This table covers 15 crystals of space group I-4. For each, it gives the electronic permittivity, entropy at 298 K, elastic constant C11 and static permittivity, calculated with PBEsol in VASP 6.6.1.

```
crystal    electronic relative permittivity  entropy at 298 K (J/(K·mol of atoms))  C11 (GPa)  static relative permittivity
BPSe4                                   8.5                                     31       58.3                            10
ZnGa2Se4                                8.0                                     36       63.5                            11
Ga2CdSe4                                7.8                                     38       52.9                            11
ZnAlInSe4                               7.5                                     36       57.1                            11
HgAl2Se4                                7.5                                     36       53.2                            11
AlInCdSe4                               7.3                                     38       47.2                            10
AlPSe4                                  7.3                                     35       38.5                            10
Ga2HgS4                                 6.9                                     32       59.3                            12
AlGaHgS4                                6.5                                     31       60.8                            11
Al2CdS4                                 5.3                                     27       59.8                             8
BNO4                                    3.3                                      8      245.1                             6
SnSiO4                                  2.6                                     20       45.8                             5
SiGeO4                                  2.5                                     17       68.2                             5
BeSO4                                   2.4                                     13       81.0                             4
ZnSO4                                   2.4                                     20       33.8                             5
```

The mean entropy at 298 K is 16 J/(K·mol of atoms) among the 5 crystals that contain oxygen and 34 J/(K·mol of atoms) among the remaining ones. Crystals with a higher electronic permittivity tend to have a higher entropy at 298 K. An exception is BPSe4. Its electronic permittivity of 8.5 is higher than the 7.3 of AlInCdSe4. Its entropy at 298 K of 31 J/(K·mol of atoms) is lower than the 38 J/(K·mol of atoms) of AlInCdSe4. Whether every crystal here can be made is not settled by these calculations. Some are hypothetical.